Calculated lattice parameter c and volume per atom of crystals of space group P6_3/m that contain carbon

The table lists lattice parameter c and volume per atom for 7 crystals of space group P6_3/m that contain carbon, calculated with PBE+U in VASP 6.6.1.

```
crystal    c (Å)  volume per atom (Å³)
Gd3MnFeC6   5.03                 13.12
Gd3Mn2C6    5.05                 13.24
Eu3MnFeC6   5.26                 14.05
Eu3FeC3     5.27                 19.75
Eu3MnCoC6   5.27                 14.12
Eu3Fe2C6    5.27                 13.87
Eu3CrC3     5.33                 20.42
```

In this table, a larger lattice parameter c usually comes with a larger volume per atom. An exception: Eu3Fe2C6 has a larger lattice parameter c than Eu3MnFeC6 (5.27 Å against 5.26 Å), yet its volume per atom is smaller (13.87 Å³ against 14.05 Å³).